# Table of density of states near the Fermi level and defect formation energy for point defects in crystals that contain indium

The table lists density of states near the Fermi level and defect formation energy for 6 point defects in crystals that contain indium, calculated with r2SCAN+D3(BJ)-ATM in the unnamed plane-wave code.

<table>
<tr><th>crystal</th><th>crystal structure</th><th>defect</th><th>DOS within 0.4 eV of the Fermi level (states/eV per atom)</th><th>defect formation energy (eV)</th></tr>
<tr><td>In5CuSe8</td><td>F-43m</td><td>Cu-on-Se antisite (next to 1 Cu and 3 In), cell of 28 atoms</td><td>0.186</td><td>3.409</td></tr>
<tr><td>Nb15In</td><td>Pm-3m</td><td>N interstitial, cell of 33 atoms</td><td>0.969</td><td>-2.355</td></tr>
<tr><td>Y3Sc2InP6</td><td>P3m1</td><td>Y vacancy (site 3 of 3), cell of 47 atoms</td><td>0.260</td><td>6.810</td></tr>
<tr><td>InAg6Sn</td><td>Pmm2</td><td>Ag vacancy (site 4 of 4), cell of 31 atoms</td><td>0.288</td><td>0.703</td></tr>
<tr><td>Zr3InN2</td><td>P6_3/mmc</td><td>Zr-on-In antisite, cell of 36 atoms</td><td>0.438</td><td>0.664</td></tr>
<tr><td>In8As5N3</td><td>I-4m2</td><td>As vacancy (site 1 of 2), cell of 31 atoms</td><td>0.157</td><td>1.529</td></tr>
</table>

On the whole, the density of states near the Fermi level is lower for crystals whose defect formation energy is higher. An exception: the Y vacancy in Y3Sc2InP6 has a higher defect formation energy than the As vacancy in In8As5N3 (6.810 eV against 1.529 eV), yet its density of states near the Fermi level is higher (0.260 states/eV per atom against 0.157 states/eV per atom). The N interstitial in Nb15In has the highest density of states near the Fermi level in the table (0.969 states/eV per atom), and the As vacancy in In8As5N3 has the lowest density of states near the Fermi level (0.157 states/eV per atom).

Reference for defect energies: neutral defects, atoms exchanged with the pure elements.